PBEsol calculations in VASP gave the maximum atomic spin moment, band gap and volume per atom listed here for 10 crystals of space group Cmc2_1. The mean atomic mass follows directly from the formula.

| crystal | max. spin moment of an atom (μB) | mean atomic mass (u) | band gap (eV) | volume per atom (Å³) |
|---|---|---|---|---|
| TiTaO4 | 0.806 | 49 | 0.000 | 12.236 |
| NiO | 1.254 | 37 | 0.000 | 10.572 |
| Li2FeS3 | 1.729 | 28 | 0.000 | 18.305 |
| CoO | 1.946 | 37 | 0.000 | 10.476 |
| MgCo2O3 | 2.528 | 32 | 0.000 | 10.953 |
| Na2FeO3 | 2.605 | 25 | 0.207 | 13.979 |
| Li2FeO3 | 2.651 | 20 | 0.257 | 10.550 |
| BaCoF4 | 2.677 | 45 | 0.171 | 14.590 |
| MnS | 3.879 | 43 | 1.144 | 19.348 |
| MnSe | 4.018 | 67 | 1.313 | 23.153 |

Crystals with a larger maximum atomic spin moment mostly have a larger band gap as well. The trend fails for BaCoF4 against Na2FeO3. With the larger maximum atomic spin moment (2.677 μB against 2.605 μB), BaCoF4 has the smaller band gap (0.171 eV against 0.207 eV). For the 6 crystals that contain oxygen, the band gap averages 0.077 eV. For the others it averages 0.657 eV.